# Computed Poisson's ratio and shear modulus for a set of crystals that contain hafnium

Listed below are the Poisson's ratio and shear modulus of 10 crystals that contain hafnium, as calculated using PBEsol and the Quantum ESPRESSO code.

| crystal | Poisson's ratio | shear modulus (GPa) |
|---|---|---|
| HfZnAu2 (Heusler) | 0.4326 | 22.6 |
| HfAl2Ru (F-43m) | 0.4064 | 32.5 |
| ZrHfTiGeO8 (I-4) | 0.3931 | 51.0 |
| HfPd2 (I4/mmm) | 0.3894 | 43.5 |
| Y2HfGeO7 (Cm) | 0.3443 | 39.2 |
| HfGeO4 (I4_1/a) | 0.3151 | 98.3 |
| ZrHfNi4Si4 (Cmmm) | 0.2972 | 88.8 |
| HfTi3Ni4Si4 (P-43m) | 0.2570 | 98.0 |
| HfTi2N3 (I4/mmm) | 0.2362 | 182.8 |
| HfTi2C3 (I4/mmm) | 0.2103 | 184.2 |

The Poisson's ratio tends to be lower where the shear modulus is higher, although the trend is not strict. An exception is ZrHfTiGeO8: its shear modulus (51.0 GPa) is higher than that of Y2HfGeO7 (39.2 GPa), yet its Poisson's ratio (0.3931) is higher than that of Y2HfGeO7 (0.3443).

For the 4 crystals that contain titanium, the mean Poisson's ratio amounts to 0.2742. The remaining crystals average 0.3642. Among the crystals considered, HfZnAu2 has the highest Poisson's ratio (0.4326) and HfTi2C3 the lowest (0.2103).